Calculations with VASP at the LDA level yielded the electron affinity and band gap reported below for 9 sheets that contain iodine. The geometries were taken from earlier relaxations performed with PBE+D3(BJ).

<table>
<tr><th>crystal</th><th>form</th><th>electron affinity (eV)</th><th>band gap (eV)</th></tr>
<tr><td>CdGeI4</td><td>2 layers</td><td>4.334</td><td>1.7</td></tr>
<tr><td>Ga2Te2ICl</td><td>4 layers</td><td>4.434</td><td>1.4</td></tr>
<tr><td>BiSbS2I2</td><td>2 layers</td><td>4.875</td><td>1.5</td></tr>
<tr><td>CaPb3I8</td><td>2 layers</td><td>3.964</td><td>2.6</td></tr>
<tr><td>CuI</td><td>single layer</td><td>3.032</td><td>2.0</td></tr>
<tr><td>AsI3</td><td>4 layers</td><td>4.389</td><td>1.8</td></tr>
<tr><td>BiI3</td><td>2 layers</td><td>4.266</td><td>2.3</td></tr>
<tr><td>Bi2PICl2</td><td>2 layers</td><td>4.364</td><td>1.0</td></tr>
<tr><td>LaYI2O2</td><td>2 layers</td><td>3.127</td><td>3.4</td></tr>
</table>

The largest band gap in the table is found for LaYI2O2, at 3.4 eV, and the smallest for Bi2PICl2, at 1.0 eV. The electron affinity tends to decrease as the band gap increases, so that crystals whose band gap is larger mostly show a smaller electron affinity. Not all pairs follow the trend. For BiSbS2I2, the band gap is larger than for Bi2PICl2 (1.5 eV against 1.0 eV), while the electron affinity of BiSbS2I2 (4.875 eV) is larger than that of Bi2PICl2 (4.364 eV).